For 6 crystals of the NiAs type that contain nitrogen, the density, lattice parameter a and formation energy were computed with VASP 6.6.1 using PBE. The values are collected in the table below. The column for mean atomic mass stands apart from the others, being derived from the formula rather than calculated.

| crystal | density (g/cm³) | mean atomic mass (u) | a (Å) | formation energy (eV/atom) |
|---|---|---|---|---|
| WN | 16.0 | 99 | 2.854 | -0.1846 |
| TcN | 9.6 | 56 | 2.807 | 0.0759 |
| YN | 5.7 | 51 | 3.411 | -1.3790 |
| GaN | 7.0 | 42 | 3.009 | 0.1409 |
| VN | 6.2 | 32 | 2.753 | -1.0763 |
| AlN | 4.0 | 20 | 2.855 | -1.0822 |

The formation energy ranges from -1.3790 eV/atom for YN to 0.1409 eV/atom for GaN. Broadly speaking, density and formation energy move together: the crystals whose density is higher mostly show a higher formation energy. A comparison of WN with GaN runs the other way. With 16.0 g/cm³ against 7.0 g/cm³, the density of WN is higher, while its formation energy, -0.1846 eV/atom against 0.1409 eV/atom, is lower.